This table gives work function and mean nearest-neighbour distance for 12 films that contain lithium. Calculations done in GPAW 26.7.0 at the PBE level.

| crystal | crystal structure | film | work function (eV) | mean nearest-neighbour distance (Å) |
|---|---|---|---|---|
| Li3Al5Ag2(110) | – | 11 Å, Ag at the surface | 4.479 | 2.72 |
| LiAuSn(11-20) | P6_3/mmc | 7.1 Å | 4.215 | 2.80 |
| LiAl(110) | Fd-3m | 11.2 Å | 4.035 | 2.73 |
| LiYGa4(11-20) | P-6m2 | 4.4 Å | 4.026 | 2.73 |
| Li2MgAu2Sn(10-10) | – | 8 Å, Mg at the surface | 3.975 | 2.79 |
| LiGa2Pd(110) | Heusler | 4.4 Å | 3.941 | 2.67 |
| LiPb(110) | CsCl type | 7.6 Å | 3.912 | 3.06 |
| Li5Mg6Al9(100) | – | 10 Å, Mg at the surface | 3.824 | 2.80 |
| Li3GaIn(11-20) | – | 9 Å, In at the surface | 3.797 | 2.73 |
| Li4Mg2GaAu(11-20) | R3m | 6.9 Å | 3.695 | 2.75 |
| Li3MgZn4(111) | – | 14 Å, Mg at the surface | 3.106 | 2.63 |
| KLi2(001) | – | 8 Å, Li at the surface | 2.775 | 3.25 |

Largest value of mean nearest-neighbour distance is for KLi2(001) (3.25 Å). Smallest is for Li3MgZn4(111) (2.63 Å). No clear link between work function and mean nearest-neighbour distance in this table.